Survey of band gaps across crystals that contain iodine

For 16 crystals that contain iodine, the band gaps were calculated with r2SCANh using VASP 6.6.1, and the results are collected in the table below. Each structure had already been relaxed with PBEsol, and these calculations were performed on the resulting geometries. The mean atomic mass is not a calculated result but follows directly from the chemical formula.

| crystal | mean atomic mass (u) | band gap (eV) |
|---|---|---|
| MgZnBiI (P3m1) | 106 | 0.359 |
| K6I3N (Fm-3m) | 63 | 0.629 |
| Rb2SnI6 (Fm-3m) | 117 | 0.675 |
| CsRbSnI6 (F-43m) | 122 | 0.721 |
| Sr2TiI2N2 (I4/mmm) | 72 | 0.982 |
| CsRbSnI5Cl (Imm2) | 112 | 1.005 |
| Cs2SnI5Cl (I4mm) | 117 | 1.017 |
| Cu2AuI3 (P3m1) | 117 | 1.643 |
| MgScTe2I (I-4m2) | 90 | 1.775 |
| MgZnPI (P3m1) | 62 | 1.866 |
| MgScSe2I (I-4m2) | 71 | 2.812 |
| MgScS2I (I-4m2) | 52 | 3.076 |
| NaI (CsCl type) | 75 | 3.664 |
| KI (CsCl type) | 83 | 4.714 |
| RbI (CsCl type) | 106 | 4.859 |
| CsI (CsCl type) | 130 | 5.148 |

The band gap and the mean atomic mass do not appear to be related in any consistent way here. A mean band gap of 0.854 eV is found for the 4 crystals that contain tin, and one of 2.627 eV for those that do not.